Formation energy and effective electron mass across crystals that contain magnesium

The following table covers 7 crystals that contain magnesium and gives their formation energy and effective electron mass as calculated with r2SCAN+D3(BJ) in VASP.

| crystal | formation energy (eV/atom) | electron mass (mₑ) |
|---|---|---|
| MgMn2O8 (P-3m1) | −1.5020 | 3.078 |
| Mg2Sc2Te2S3 (P-3m1) | −1.4425 | 2.127 |
| MgH2O2 (P-3m1) | −1.9334 | 0.451 |
| MgSnO3 (R32) | −2.3960 | 0.294 |
| MgZnSn2O6 (R3) | −2.0948 | 0.262 |
| MgSnO3 (P4mm) | −1.9868 | 0.251 |
| Mg2PBr (R3m) | −0.9404 | 0.238 |

Mg2PBr has the highest formation energy in the table, at −0.9404 eV/atom, and MgSnO3 (R32) the lowest, at −2.3960 eV/atom. Across the table, the effective electron mass and the formation energy vary without a clear connection. Crystals that contain tin, 3 in all, average −2.1592 eV/atom in formation energy, against −1.4546 eV/atom for the remainder.